The table lists mean nearest-neighbour distance, Poisson's ratio, transverse speed of sound and Fermi velocity for 16 crystals of the Cu3Au type, calculated with PBE in the unnamed plane-wave code.

| crystal | mean nearest-neighbour distance (Å) | Poisson's ratio | transverse speed of sound (km/s) | mean Fermi velocity (×10⁵ m/s) |
|---|---|---|---|---|
| YAl3 | 3.0135 | 0.19 | 4.049 | 7.34 |
| NbZn3 | 2.7843 | 0.25 | 3.042 | 5.33 |
| Zn3Mo | 2.7314 | 0.27 | 3.003 | 4.69 |
| LuGa3 | 2.9801 | 0.27 | 2.099 | 8.03 |
| TiPd3 | 2.7753 | 0.29 | 2.945 | 2.41 |
| La3In | 3.5908 | 0.29 | 1.640 | 2.81 |
| TaRu3 | 2.7556 | 0.30 | 3.098 | 4.70 |
| YIn3 | 3.2899 | 0.30 | 1.885 | 7.37 |
| Sc3Tl | 3.2078 | 0.30 | 2.136 | 1.55 |
| Ni3Pt | 2.5844 | 0.31 | 2.702 | 2.36 |
| ScPd3 | 2.8338 | 0.31 | 2.558 | 3.73 |
| LaPd3 | 2.9914 | 0.32 | 2.135 | 7.44 |
| YSn3 | 3.3410 | 0.37 | 1.520 | 7.28 |
| InAg3 | 2.9955 | 0.38 | 1.466 | 11.80 |
| Ti3Au | 2.8804 | 0.42 | 1.631 | 1.81 |
| InCd3 | 3.2403 | 0.44 | 0.745 | 12.90 |

- The highest transverse speed of sound in the table belongs to YAl3 (4.049 km/s), the lowest to InCd3 (0.745 km/s).
- Crystals with a higher Poisson's ratio tend to have a lower transverse speed of sound.
- Ni3Pt and La3In do not follow this tendency. Ni3Pt has the higher Poisson's ratio (0.31 against 0.29), but its transverse speed of sound is higher (2.702 km/s against 1.640 km/s).
- The comparison of TaRu3 with LuGa3 runs against the tendency too: Poisson's ratio is 0.30 for TaRu3 and 0.27 for LuGa3, so TaRu3 has the higher Poisson's ratio, but transverse speed of sound is 3.098 km/s for TaRu3 and 2.099 km/s for LuGa3, which makes it higher for TaRu3.
- Of the crystals listed, 4 contain indium. Their mean transverse speed of sound is 1.434 km/s, against 2.576 km/s for the others.